# Point defects in crystals that contain oxygen: density of states near the Fermi level and maximum atomic spin moment

Listed here are 10 point defects in crystals that contain oxygen together with their density of states near the Fermi level and maximum atomic spin moment, each calculated with PBEsol in VASP.

| crystal | crystal structure | defect | DOS within 0.4 eV of the Fermi level (states/eV per atom) | max. spin moment of an atom (μB) |
|---|---|---|---|---|
| V2O3 | R-3c | 12.5% Hf | 0.608 | 1.59 |
| LiFeO2 | I4_1/amd | Co-doped, cell of 32 atoms | 0.561 | 3.58 |
| SrRuO3 | Imma | K-doped, cell of 30 atoms | 0.558 | 1.20 |
| NbV3O8 | Pmm2 | 6.25% N | 0.362 | 1.12 |
| Ba3SrCo4O12 | Pm | 25% Fe | 0.362 | 1.95 |
| Hf2NbVO8 | Cmm2 | Nb-on-Hf antisite (site 1 of 2), cell of 24 atoms | 0.347 | 1.90 |
| KLaMoO4 | P4/nmm | Ga-doped, cell of 28 atoms | 0.323 | 1.04 |
| Li2CoNiO4 | Imma | Si-doped, cell of 32 atoms | 0.248 | 0.98 |
| Cr2GaAuO4 | C2/m | 12.5% Rh, −1% biaxial strain in the (001) plane | 0.240 | 2.71 |
| MnInO3 | P6_3/mmc | In-on-Mn antisite, cell of 30 atoms | 0.136 | 3.50 |

The density of states near the Fermi level ranges from 0.136 states/eV per atom for the In-on-Mn antisite in MnInO3 to 0.608 states/eV per atom for V2O3 with 12.5% Hf. For these crystals, knowing the density of states near the Fermi level gives little indication of the maximum atomic spin moment. A similar density of states near the Fermi level does not imply a similar maximum atomic spin moment: Co-doped LiFeO2 (0.561 states/eV per atom) and K-doped SrRuO3 (0.558 states/eV per atom) have values of the maximum atomic spin moment of 3.58 μB and 1.20 μB.